# Summary of band gap and electron affinity in films that contain iodine

This table covers 19 films that contain iodine. Their band gap and electron affinity were calculated in GPAW at the HSE06@PBE level. Geometries were relaxed with r2SCAN before the runs reported here.

| crystal | crystal structure | film | band gap (eV) | electron affinity (eV) |
|---|---|---|---|---|
| Rb2SiI5Br(100) | I4mm | 15.8 Å | 1.20 | 5.1 |
| Cs2PtI6(111) | Fm-3m | 19.5 Å | 1.43 | 4.6 |
| Rb2PtI6(111) | Fm-3m | 6.4 Å | 1.71 | 4.4 |
| Cs2PdI6(100) | I4/mmm | 4.6 Å | 1.77 | 4.6 |
| CsAg2I3(001) | – | 12 Å, Ag at the surface | 1.85 | 5.3 |
| Cd2PI(11-20) | P3m1 | 8.7 Å | 2.06 | 3.7 |
| TlI(110) | CsCl type | 8.9 Å | 2.31 | 3.6 |
| BiSI(010) | Pnma | 6.2 Å | 2.34 | 3.8 |
| InI(010) | Cmcm | 6.2 Å | 2.73 | 2.5 |
| CsI3(001) | Pnma | 10.5 Å | 2.77 | 3.8 |
| BiSeI(010) | Pnma | 4.2 Å | 2.85 | 3.8 |
| Cs2ZrI6(111) | Fm-3m | 20.0 Å | 3.09 | 3.1 |
| CsICl2(10-10) | R-3m | 7.2 Å | 3.33 | 3.3 |
| CsTlICl(110) | P4mm | 13.7 Å | 3.69 | 1.7 |
| KIO3(11-20) | R3m | 9.2 Å | 4.35 | 2.6 |
| Rb2ICl(110) | P4/mmm | 11.7 Å | 4.44 | 1.4 |
| Cs2IBr(110) | P4/mmm | 12.4 Å | 4.58 | 1.2 |
| CsBaI3(100) | Pnma | 9.1 Å | 4.62 | 2.0 |
| CaI2(001) | Pnnm | 13.7 Å | 4.78 | 2.0 |

In this set, the band gap is largest for CaI2(001) (4.78 eV) and smallest for Rb2SiI5Br(100) (1.20 eV). Broadly, a larger band gap goes with a smaller electron affinity in this set. Compare CsI3(001) and TlI(110): CsI3(001) has the larger band gap, 2.77 eV against 2.31 eV, yet its electron affinity of 3.8 eV is larger than the 3.6 eV found for TlI(110).